Below are calculated values for 12 point defects in crystals that contain yttrium. The table gives the gap between filled and empty levels and maximum atomic spin moment, computed with HSE06 in VASP 6.6.1. The structures used here were relaxed with r2SCAN before these calculations were made.

| crystal | crystal structure | defect | gap between filled and empty levels (eV) | max. spin moment of an atom (μB) |
|---|---|---|---|---|
| YClO | P4/nmm | Cl vacancy, cell of 23 atoms | 0.9 | 0.06 |
| YTaO4 | P2/c | Ca-doped, cell of 24 atoms | 0.0 | 0.12 |
| LaYP2O8 | I-4m2 | 25% Ge | 0.0 | 0.17 |
| YScO3 | R32 | F-doped, cell of 30 atoms | 0.0 | 0.17 |
| YCuO2 | R-3m | Cd-doped, cell of 28 atoms | 0.6 | 0.22 |
| Y3TaO7 | Cmcm | Hf-doped, cell of 44 atoms | 0.0 | 0.24 |
| YHSe | P-6m2 | Sb-doped, cell of 24 atoms | 0.0 | 0.29 |
| KYS2 | R-3m | P-doped, cell of 52 atoms | 1.1 | 0.31 |
| Y2CN2O2 | P6_3/mmc | B-doped, cell of 42 atoms | 0.9 | 0.33 |
| YScTa2O8 | P2 | 12.5% F | 1.0 | 0.33 |
| YAlO3 | Pnma | Sn-doped, cell of 40 atoms | 1.2 | 0.40 |
| Y2O3 | P-3m1 | 5.56% N | 2.0 | 0.56 |

Y2O3 with 5.56% N has the largest maximum atomic spin moment in the table, 0.56 μB. The Cl vacancy in YClO has the smallest, 0.06 μB. Crystals with a larger maximum atomic spin moment mostly have a larger gap between filled and empty levels as well. An exception to the trend: Hf-doped Y3TaO7 has a larger maximum atomic spin moment than the Cl vacancy in YClO (0.24 μB against 0.06 μB), but a smaller gap between filled and empty levels (0.0 eV against 0.9 eV).